Computed volume per atom, maximum atomic spin moment and density of selected crystals of space group I4/mmm

The table below lists the volume per atom, maximum atomic spin moment and density of 9 crystals of space group I4/mmm. All values were calculated with PBEsol in VASP.

```
crystal	volume per atom (Å³)	max. spin moment of an atom (μB)	density (g/cm³)
FeP	12.35	1.648	5.83
BaMnSn2	29.31	3.354	6.09
GdTiGe	20.65	7.025	7.44
ErNi2B2C	10.46	2.543	8.42
Mn2Fe2Co10NiPd	10.70	2.695	9.46
Co2NiAg	11.97	1.707	9.86
MnCo2Ni4Pt	11.28	3.207	11.09
AlCo3Pb2	15.04	0.746	11.38
FeCo4Pt3	12.47	2.891	14.60
```

In this table, the maximum atomic spin moment and the density show no clear relation to each other. Calculations of this kind do not show whether all of these crystals can be made, and some of them exist only on paper.